The following table gives calculated values for 8 crystals of space group P-3m1 that contain selenium: the maximum zone-centre phonon frequency without LO shift, band gap, minimum optical phonon frequency and lattice parameter a, obtained with PBE in CP2K 2026.2.

| crystal | max. phonon at Γ, no LO shift (cm⁻¹) | band gap (eV) | min. optical phonon at Γ (cm⁻¹) | a (Å) |
|---|---|---|---|---|
| Hg2PbSe2S | 168.2 | 0.00 | -66 | 4.1646 |
| HgPb2Te2Se | 120.1 | 0.00 | 18 | 4.4861 |
| CdPb2Te2Se | 129.1 | 0.22 | 30 | 4.4716 |
| PdPtSe2 | 163.3 | 0.00 | 55 | 3.9206 |
| Zn2PbSe2S | 211.3 | 0.00 | -118 | 3.9157 |
| Sn2PbSe3 | 153.6 | 0.00 | 11 | 4.3333 |
| AlGaCu2Se4 | 365.8 | 0.37 | -27 | 3.8348 |
| Cd2PbSe2S | 200.2 | 0.17 | 26 | 4.1190 |

The largest lattice parameter a belongs to HgPb2Te2Se, at 4.4861 Å. The smallest lattice parameter a belongs to AlGaCu2Se4, at 3.8348 Å. The lattice parameter a mostly runs against the maximum zone-centre phonon frequency without LO shift: crystals with a higher maximum zone-centre phonon frequency without LO shift generally show a smaller lattice parameter a. Compare Hg2PbSe2S with PdPtSe2: the maximum zone-centre phonon frequency without LO shift is higher for Hg2PbSe2S (168.2 cm⁻¹) than for PdPtSe2 (163.3 cm⁻¹), while the lattice parameter a of Hg2PbSe2S (4.1646 Å) is larger than that of PdPtSe2 (3.9206 Å). This is an exception to the tendency. The lattice parameter a grows steadily down the group, as the series Zn2PbSe2S 3.9157 Å, Cd2PbSe2S 4.1190 Å, Hg2PbSe2S 4.1646 Å shows. In the table of phonon frequencies, a negative value marks an imaginary frequency. Such a frequency shows that the structure is not stable in this form.